Below are the maximum shift of a host atom and defect formation energy of 9 point defects in crystals that contain silicon, obtained from r2SCAN calculations in the unnamed plane-wave code.

```
crystal,crystal structure,defect,max. shift of a host atom (Å),defect formation energy (eV)
Si2Ge3SnN8,Pm,"N vacancy (site 8 of 8), cell of 27 atoms",0.3,4.554
Co3IrSi4,R3,"Co-on-Ir antisite, cell of 32 atoms",0.1,0.188
Si3Ge7C4,R3m,"Ge-on-Si antisite (next to 3 Ge and 1 Si), cell of 42 atoms",0.0,0.226
SiGe,zinc blende,"Ge vacancy, cell of 31 atoms",0.2,4.162
LuTiSi,P4/nmm,"O interstitial, cell of 25 atoms",0.2,-4.853
LaSi2,I4_1/amd,"Si interstitial, cell of 31 atoms",0.5,4.275
CeCo2Si2,I4/mmm,"Ce vacancy, cell of 24 atoms",0.0,4.347
LaFeSi,P4/nmm,"La interstitial, cell of 25 atoms",0.3,2.471
Si4GeC,P3m1,"F interstitial, cell of 25 atoms",1.0,-2.974
```

The maximum shift of a host atom and the defect formation energy show no clear relation in this table.